All values below are calculated results, not measurements: surface energy and mean nearest-neighbour distance of 11 films with (010) faces, obtained with PET-OMAD-S using UPET 0.3.1.

```
crystal         crystal structure    film  surface energy (J/m²)  mean nearest-neighbour distance (Å)
PdSeS(010)                 Pca2_1  17.1 Å                   0.81                                2.272
TaV2MoC4(010)                C2/m   4.5 Å                   3.16                                2.045
CuAg2Sn(010)               P2_1/m   4.6 Å                   0.84                                2.685
PtGe2(010)                   Pnnm  12.4 Å                   1.23                                2.474
YNi(010)                     Pnma   6.1 Å                   1.31                                2.581
WSiGe(010)                   Cmmm   8.0 Å                   1.94                                2.561
NbWSi2Ge2(010)                 Cm   8.2 Å                   2.31                                2.597
LiAsSe2(010)                   Cc  13.5 Å                   0.22                                2.451
PdPtSi2(010)               Pmc2_1   6.0 Å                   2.12                                2.364
RhIr3(010)                   C2/m   6.8 Å                   3.05                                2.584
W4Mo(010)                    Fmmm   6.7 Å                   3.44                                2.674
```

The largest mean nearest-neighbour distance in the table belongs to CuAg2Sn(010) (2.685 Å), the smallest to TaV2MoC4(010) (2.045 Å). There is no discernible trend of mean nearest-neighbour distance with surface energy among these entries.